### Volume per atom, minimum direct gap and formation energy for a set of crystals of space group I4/m

For 12 crystals of space group I4/m, we calculated volume per atom, minimum direct gap and formation energy with PBEsol, using VASP. The results are given in the following table. Unlike the other columns, the mean atomic mass is taken from the formula and not from the calculations. Calculations of this kind do not show whether all of these crystals can be made, and some of them exist only on paper.

```
crystal    volume per atom (Å³)  minimum direct gap (eV)  mean atomic mass (u)  formation energy (eV/atom)
TiO2                      11.80                      2.3                  26.6                      -3.123
Sc4AlN5                   10.69                      1.1                  27.7                      -1.873
Ca2ScNbO6                 12.20                      3.2                  31.4                      -3.215
Ca2ScSbO6                 12.27                      3.8                  34.3                      -2.784
Sr2NbAlO6                 11.72                      3.0                  39.1                      -3.147
Sr2ZrTiO6                 12.76                      2.7                  41.0                      -3.337
ZrO2                      14.21                      4.3                  41.1                      -3.416
Ca2ZnWO6                  11.68                      3.0                  42.5                      -2.519
Ca2SnPbO6                 13.29                      1.2                  50.2                      -2.014
Sr2HfSnO6                 13.35                      4.2                  56.8                      -2.940
HfGeO3                    15.40                      1.8                  59.8                      -2.469
SnPbO3                    17.02                      1.7                  74.8                      -1.429
```

Among these crystals, SnPbO3 has the largest volume per atom (17.02 Å³), while Sc4AlN5 has the smallest (10.69 Å³). When the crystals are compared pairwise, the one with the higher mean atomic mass mostly has the larger volume per atom too. Against this trend, Ca2ZnWO6 has a higher mean atomic mass than Ca2ScSbO6 (42.5 u versus 34.3 u), and still the volume per atom of Ca2ZnWO6 is smaller: 11.68 Å³ against 12.27 Å³. A further exception appears for Sr2NbAlO6 and Ca2ScNbO6. Here Sr2NbAlO6 has a higher mean atomic mass, 39.1 u compared with 31.4 u, but a volume per atom that is smaller, 11.72 Å³ compared with 12.20 Å³. Averaged over the 3 crystals that contain tin, the volume per atom is 14.55 Å³. For the remaining crystals the average is 12.53 Å³.